Calculated density of states near the Fermi level and Fermi velocity for crystals of two elements

Calculated with MS1 in VASP, the density of states near the Fermi level and Fermi velocity of 9 crystals of two elements are listed here.

| crystal | structure | DOS within 0.2 eV of the Fermi level (states/eV per atom) | mean Fermi velocity (×10⁵ m/s) |
|---|---|---|---|
| BaSi2 | CdI2 type | 0.2 | 5.559 |
| NiMo | Pmma | 0.8 | 3.371 |
| FeNi | P4/mmm | 0.6 | 5.103 |
| AlPd | CsCl type | 0.3 | 10.007 |
| NbAl | Cmmm | 0.4 | 5.729 |
| TaAl | Cmmm | 0.3 | 5.869 |
| MoP | WC type | 0.4 | 6.443 |
| RuMo | Pmma | 1.1 | 3.633 |
| CoNi | CsCl type | 0.9 | 3.993 |

Crystals with a higher density of states near the Fermi level mostly have a lower Fermi velocity. The tendency fails for MoP and BaSi2: density of states near the Fermi level 0.4 states/eV per atom against 0.2 states/eV per atom, Fermi velocity 6.443 ×10⁵ m/s against 5.559 ×10⁵ m/s. The crystal with the higher density of states near the Fermi level, MoP, has the higher Fermi velocity. For the 3 crystals that contain aluminium, the Fermi velocity averages 7.202 ×10⁵ m/s. The remaining crystals average 4.684 ×10⁵ m/s. The highest Fermi velocity is that of AlPd, at 10.007 ×10⁵ m/s, and the lowest is that of NiMo, at 3.371 ×10⁵ m/s.